This table lists the maximum zone-centre phonon frequency without LO shift, minimum optical phonon frequency and volume per atom of 7 crystals of space group Cmmm, calculated with optB88-vdW in CP2K. Mean atomic masses are included for reference. They follow from the formula of each crystal.

```
crystal  max. phonon at Γ, no LO shift (cm⁻¹)  min. optical phonon at Γ (cm⁻¹)  mean atomic mass (u)  volume per atom (Å³)
AlWS4                                   431.0                           -128.8                    57                19.297
HfSi                                    313.0                             98.0                   103                17.947
NbSi                                    382.7                            -90.2                    60                16.168
SiGeO4                                  854.5                            190.5                    27                 8.881
NbW                                     226.2                            161.9                   138                17.016
TiAl2                                   335.4                            205.1                    34                15.968
HfSiO4                                  859.9                            187.8                    45                10.195
```

Values of the minimum optical phonon frequency lie between -128.8 cm⁻¹, for AlWS4, and 205.1 cm⁻¹, for TiAl2. In general, a larger volume per atom is accompanied by a lower minimum optical phonon frequency, with some exceptions. HfSi and NbSi run against the tendency: with a volume per atom of 17.947 Å³ against 16.168 Å³, HfSi has the larger volume per atom, whereas its minimum optical phonon frequency, 98.0 cm⁻¹ against -90.2 cm⁻¹, is higher. Although their volume per atom is almost equal, 16.168 Å³ for NbSi and 15.968 Å³ for TiAl2, the minimum optical phonon frequency differs markedly: -90.2 cm⁻¹ against 205.1 cm⁻¹. Phonon frequencies are listed with imaginary values shown as negative numbers. Any such value means that the structure, as given, is not stable.